## Point defects in crystals that contain tin: calculated outward shift of the neighbours, defect formation energy and density of states near the Fermi level

This table holds calculated values, not measured ones: the outward shift of the neighbours, defect formation energy and density of states near the Fermi level of 12 point defects in crystals that contain tin, obtained with PBE in the unnamed code.

| crystal | crystal structure | defect | mean outward shift of neighbours (Å) | defect formation energy (eV) | DOS within 0.4 eV of the Fermi level (states/eV per atom) |
|---|---|---|---|---|---|
| Co3Ag3Sn2 | R-3m | Co vacancy (11-fold site), cell of 31 atoms | −0.01 | −0.2 | 0.800 |
| CaLaSn | P6_3/mmc | La vacancy, cell of 35 atoms | −0.07 | 0.5 | 0.699 |
| Si5Ge3Sn6 | Cm | Si vacancy (next to 1 Ge and 3 Si), cell of 27 atoms | −0.54 | 1.6 | 0.274 |
| TaSn2Se3S3 | – | Se vacancy (site 1 of 3), sheet, cell of 26 atoms | 0.05 | 1.1 | 0.244 |
| Si4GeSn3 | P2 | Ge vacancy, cell of 31 atoms | −0.32 | 1.6 | 0.226 |
| SnP3 | R-3m | Sn-on-P antisite, cell of 32 atoms | 0.18 | 0.6 | 0.219 |
| Cd2SnSe3 | P-3m1 | Cd vacancy, cell of 23 atoms | 0.13 | 1.1 | 0.206 |
| Ge7Sn | Amm2 | Ge vacancy (site 3 of 5), cell of 31 atoms | −0.60 | 1.3 | 0.185 |
| Si5Sn3 | R3m | Si vacancy (site 2 of 5), cell of 31 atoms | −0.18 | 1.6 | 0.149 |
| Si3GeSn2C4 | P3m1 | Ge-on-C antisite (next to 1 Si), cell of 40 atoms | 0.47 | 2.9 | 0.104 |
| GeSn3 | P-4m2 | Sn-on-Ge antisite, −1.6% biaxial strain in the (001) plane, cell of 32 atoms | 0.14 | −0.1 | 0.103 |
| Si3Ge3Sn2 | Pm | Ge-on-Sn antisite (site 1 of 2), cell of 32 atoms | −0.14 | −0.3 | 0.092 |

Of all the crystals here, the Co vacancy in Co3Ag3Sn2 has the highest density of states near the Fermi level (0.800 states/eV per atom), while the Ge-on-Sn antisite in Si3Ge3Sn2 has the lowest (0.092 states/eV per atom). There is no clear tendency linking the outward shifts of the neighbours and the densities of states near the Fermi level of these crystals. If I take the 6 crystals that contain germanium, their densities of states near the Fermi level average 0.164 states/eV per atom. For the rest of the table the average is 0.386 states/eV per atom. I treat the defects as neutral and give their energies for exchange of atoms with the pure elements.